### A look at the ionisation energy, electron affinity and band gap of films that contain lead

For this comparison I took 7 films that contain lead and calculated their ionisation energy, electron affinity and band gap with optB86b-vdW, using VASP 6.6.1. I used crystal structures that had already been relaxed with r2SCAN.

| crystal | crystal structure | film | ionisation energy (eV) | electron affinity (eV) | band gap (eV) |
|---|---|---|---|---|---|
| PbF2(001) | P4_12_12 | 6.0 Å | 6.2 | 2.043 | 4.1 |
| Sn2Pb3S5(010) | C2/m | 11.7 Å | 4.5 | 3.304 | 1.2 |
| Pb3Se2S(11-20) | P-3m1 | 8.5 Å | 4.7 | 3.624 | 1.1 |
| SnPb2Se3(100) | I4/mmm | 8.6 Å | 4.7 | 3.900 | 0.8 |
| PbHBrO(100) | Pnma | 10.9 Å | 6.7 | 3.903 | 2.8 |
| PbTe(010) | NiAs type | 15.5 Å | 4.9 | 4.422 | 0.4 |
| PbO2(110) | rutile | 7.1 Å | 7.8 | 7.397 | 0.4 |

The electron affinity and the band gap largely move against each other: the larger the one, the smaller the other, as a rule. The rule does not hold for PbHBrO(100) compared with Pb3Se2S(11-20). Its electron affinity is larger (3.903 eV versus 3.624 eV), but its band gap is larger (2.8 eV versus 1.1 eV). If I sort the table by electron affinity, PbO2(110) comes out on top at 7.397 eV and PbF2(001) at the bottom at 2.043 eV.